How films that contain cobalt compare in surface energy and mean nearest-neighbour distance

Each of the 13 films that contain cobalt in this table has its surface energy and mean nearest-neighbour distance from a SevenNet-0 calculation run in SevenNet 0.13.0.

```
crystal        crystal structure    film  surface energy (J/m²)  mean nearest-neighbour distance (Å)
CoPt(11-20)                 R-3m   6.7 Å                  2.147                                2.522
CoIr(10-10)            NiAs type   9.2 Å                  2.091                                2.516
CoRh(001)                   C2/m  15.8 Å                  1.842                                2.500
Al3CoRu2(100)               Cmmm   6.2 Å                  2.345                                2.488
TiAlCoRu(110)              F-43m   8.3 Å                  1.866                                2.475
Al2CoPt(010)              Pmc2_1  10.3 Å                  1.358                                2.451
AlCo2Ni(100)              I4/mmm   5.3 Å                  2.136                                2.448
FeCoNi(010)                 Imm2   5.3 Å                  2.228                                2.446
Al2CoNi2(010)               Imm2   5.3 Å                  1.959                                2.445
AlCo(10-10)                 R-3m   6.3 Å                  1.698                                2.406
CoCu(11-20)              WC type   3.7 Å                  2.010                                2.344
MnCo2Si(110)             Heusler   3.9 Å                  1.851                                2.338
Co2MoB4(100)                Immm   7.6 Å                  2.541                                1.917
```

As far as this table goes, mean nearest-neighbour distance and surface energy appear unrelated. The mean nearest-neighbour distance of Al2CoPt(010) is 2.451 Å, almost that of Al2CoNi2(010), 2.445 Å. Their surface energies, 1.358 J/m² and 1.959 J/m², are clearly apart.